Work function, mean nearest-neighbour distance and density of states near the Fermi level of films with (110) faces that contain bismuth

The table lists the work function, mean nearest-neighbour distance and density of states near the Fermi level of 7 films with (110) faces that contain bismuth, calculated with PBEsol in GPAW 26.7.0.

```
crystal	crystal structure	film	work function (eV)	mean nearest-neighbour distance (Å)	DOS within 0.2 eV of the Fermi level (states/eV per atom)
NaBi(110)	P4/mmm	19.2 Å	3.21	3.28	0.5
PbBi(110)	P4/mmm	4.9 Å	3.57	3.19	0.5
LiBi(110)	P4/mmm	14.1 Å	3.90	3.07	0.4
Au3Sn2Bi(110)	–	15 Å, Bi at the surface	4.24	2.99	0.4
ScBi(110)	rock salt	14.7 Å	4.12	2.93	0.3
GaBi(110)	zinc blende	6.7 Å	4.33	2.74	0.2
MgCuBi(110)	half-Heusler	11.2 Å	4.11	2.68	0.2
```

At the upper end of the range of mean nearest-neighbour distance lies NaBi(110) with 3.28 Å. At the lower end lies MgCuBi(110) with 2.68 Å. A tendency is seen for the density of states near the Fermi level to be higher where the mean nearest-neighbour distance is larger.